# Crystals of space group P2_1/m that contain germanium: lattice parameter b and density

The table below gives the lattice parameter b and density of 9 crystals of space group P2_1/m that contain germanium, calculated with PBE in Quantum ESPRESSO. The mean atomic mass in the table follows from the chemical formula alone.

```json
[
  {"crystal": "Ni2SiGe", "b (Å)": 3.4024, "density (g/cm³)": 7.0, "mean atomic mass (u)": 54.53},
  {"crystal": "MoSiGe", "b (Å)": 3.4089, "density (g/cm³)": 7.2, "mean atomic mass (u)": 65.55},
  {"crystal": "VMoGe4", "b (Å)": 3.4397, "density (g/cm³)": 7.7, "mean atomic mass (u)": 72.90},
  {"crystal": "Pd2SiGe", "b (Å)": 3.5006, "density (g/cm³)": 8.2, "mean atomic mass (u)": 78.39},
  {"crystal": "NiPdGe2", "b (Å)": 3.5209, "density (g/cm³)": 8.5, "mean atomic mass (u)": 77.59},
  {"crystal": "NiPtGe2", "b (Å)": 3.6390, "density (g/cm³)": 10.8, "mean atomic mass (u)": 99.76},
  {"crystal": "Pt2SiGe", "b (Å)": 3.6686, "density (g/cm³)": 12.7, "mean atomic mass (u)": 122.72},
  {"crystal": "Si2GeP4", "b (Å)": 3.7302, "density (g/cm³)": 2.7, "mean atomic mass (u)": 36.10},
  {"crystal": "SiGe", "b (Å)": 3.9649, "density (g/cm³)": 3.8, "mean atomic mass (u)": 50.36}
]
```

The largest lattice parameter b in the table belongs to SiGe, at 3.9649 Å, and the smallest to Ni2SiGe, at 3.4024 Å. Across these entries, the mean atomic mass and the lattice parameter b vary without an evident pattern between them. In the series Ni2SiGe 3.4024 Å, Pd2SiGe 3.5006 Å, Pt2SiGe 3.6686 Å, only one element changes, moving down its group, and the lattice parameter b rises at each step.

The densities here are likely slightly too low, since PBE usually gives volumes slightly larger than measured.